**Computed mean nearest-neighbour distance, work function and surface energy for a set of films that contain germanium**

The following table summarises calculated mean nearest-neighbour distance, work function and surface energy for 13 films that contain germanium, obtained with r2SCAN in the unnamed code.

<table>
<tr><th>crystal</th><th>crystal structure</th><th>film</th><th>mean nearest-neighbour distance (Å)</th><th>work function (eV)</th><th>surface energy (J/m²)</th></tr>
<tr><td>Th2SiGe(010)</td><td>Pmc2_1</td><td>11.7 Å</td><td>2.8699</td><td>3.314</td><td>1.52</td></tr>
<tr><td>Sc5GeTe4(100)</td><td>I4/m</td><td>9.1 Å</td><td>2.7458</td><td>3.259</td><td>0.82</td></tr>
<tr><td>Zr2TaGe2(100)</td><td>P4/mbm</td><td>6.9 Å</td><td>2.6939</td><td>3.766</td><td>2.46</td></tr>
<tr><td>Zr3Ti3SiGe2(10-10)</td><td>P-62m</td><td>12.1 Å</td><td>2.6560</td><td>3.510</td><td>2.25</td></tr>
<tr><td>LaCuAuGe2(100)</td><td>I-4m2</td><td>8.5 Å</td><td>2.6285</td><td>3.946</td><td>1.24</td></tr>
<tr><td>BaAlGeF(101)</td><td>P4/nmm</td><td>15.5 Å</td><td>2.5601</td><td>2.129</td><td>0.71</td></tr>
<tr><td>Cu2GeTe3(010)</td><td>Imm2</td><td>6.3 Å</td><td>2.5149</td><td>4.837</td><td>0.34</td></tr>
<tr><td>W2SiGe(11-20)</td><td>P-6m2</td><td>7.8 Å</td><td>2.4938</td><td>4.638</td><td>2.42</td></tr>
<tr><td>NiPdGe2(100)</td><td>Pmn2_1</td><td>14.3 Å</td><td>2.3861</td><td>4.636</td><td>1.36</td></tr>
<tr><td>NiPtSiGe(010)</td><td>Pmc2_1</td><td>6.0 Å</td><td>2.3194</td><td>4.776</td><td>1.89</td></tr>
<tr><td>NiPdSiGe(100)</td><td>Pmn2_1</td><td>5.0 Å</td><td>2.3184</td><td>4.534</td><td>1.33</td></tr>
<tr><td>Ni2SiGe(010)</td><td>Pmc2_1</td><td>17.2 Å</td><td>2.2818</td><td>4.380</td><td>2.17</td></tr>
<tr><td>GeN2(110)</td><td>Pa-3</td><td>6.6 Å</td><td>1.5686</td><td>5.048</td><td>2.68</td></tr>
</table>

In these crystals, a larger mean nearest-neighbour distance generally goes along with a smaller work function. The trend does not hold for every pair. For Cu2GeTe3(010) the mean nearest-neighbour distance is 2.5149 Å, larger than the 2.2818 Å of Ni2SiGe(010), but the work function of Cu2GeTe3(010) is 4.837 eV, which is larger than the 4.380 eV found for Ni2SiGe(010). Among all entries, the largest mean nearest-neighbour distance is found for Th2SiGe(010) and the smallest mean nearest-neighbour distance for GeN2(110), with values of 2.8699 Å and 1.5686 Å respectively. The mean nearest-neighbour distance is nearly identical for BaAlGeF(101) and Cu2GeTe3(010), at 2.5601 Å and 2.5149 Å, but their work function differs markedly, being 2.129 eV and 4.837 eV respectively.